The following table summarizes the mean nearest-neighbour distance and formation energy calculated for 9 crystals of three elements, where every calculation used r2SCAN in VASP.

\begin{tabular}{lrrr}
\hline
crystal & structure & mean nearest-neighbour distance (Å) & formation energy (eV/atom) \\
\hline
Ge5TeSe4 & C2/m & 2.7550 & -0.10 \\
Sn2TeS & P4/mmm & 3.0626 & -0.24 \\
ZnHg2Se3 & P3m1 & 2.5632 & -0.41 \\
CaInGe & P-62m & 2.9151 & -0.51 \\
Zn5Se2S3 & Cm & 2.3561 & -0.92 \\
TiWN & Cm & 2.0769 & -0.95 \\
Ti3AlN & Pm-3m & 2.2286 & -1.05 \\
MnSeO4 & Cmcm & 1.7274 & -1.22 \\
BSbO4 & P3\_121 & 1.5420 & -1.78 \\
\hline
\end{tabular}

The mean nearest-neighbour distance and the formation energy tend to increase together, so that crystals whose mean nearest-neighbour distance is larger mostly show a higher formation energy. For Sn2TeS and Ge5TeSe4 the tendency does not hold. With 3.0626 Å, the mean nearest-neighbour distance of Sn2TeS is larger than the 2.7550 Å of Ge5TeSe4, yet its formation energy, -0.24 eV/atom, is lower than -0.10 eV/atom. The formation energy ranges from -1.78 eV/atom for BSbO4 to -0.10 eV/atom for Ge5TeSe4.